**Onset of strong absorption, reflectance at 589 nm, refractive index at 193 nm and extinction coefficient at 193 nm of crystals of three elements**

We calculated the onset of strong absorption, reflectance at 589 nm, refractive index at 193 nm and extinction coefficient at 193 nm of 8 crystals of three elements with TASK, using VASP, and the results are collected in the following table. The crystal structures had previously been relaxed with r2SCAN.

| crystal | onset of absorption above 10 per μm (eV) | reflectance at 589 nm (%) | refractive index at 193 nm | extinction coefficient at 193 nm |
|---|---|---|---|---|
| TiPbS3 (cubic perovskite) | 1.19 | 51.0 | 1.125 | 2.1 |
| W3MoO12 (I4mm) | 2.45 | 23.2 | 1.277 | 1.1 |
| Mn3WO6 (R-3) | 1.95 | 23.7 | 1.653 | 0.9 |
| Ba3PdO4 (I4/mmm) | 3.80 | 14.2 | 1.779 | 0.9 |
| PdPb3O4 (I4/mmm) | 1.88 | 37.0 | 1.954 | 1.7 |
| Si3Sn3N8 (Pm) | 4.26 | 12.7 | 2.183 | 0.6 |
| LaSeO (Cmce) | 2.98 | 20.6 | 2.454 | 0.8 |
| Ti3Bi4O12 (I4/mmm) | 4.21 | 18.8 | 2.750 | 1.6 |

The onset of strong absorption is highest for Si3Sn3N8 (4.26 eV) and lowest for TiPbS3 (1.19 eV). The data indicate an inverse tendency: where the reflectance at 589 nm is higher, the onset of strong absorption is mostly lower. One departure from the trend involves Ti3Bi4O12 and Ba3PdO4: Ti3Bi4O12 has the higher reflectance at 589 nm of the two (18.8 % versus 14.2 %) but the higher onset of strong absorption (4.21 eV versus 3.80 eV).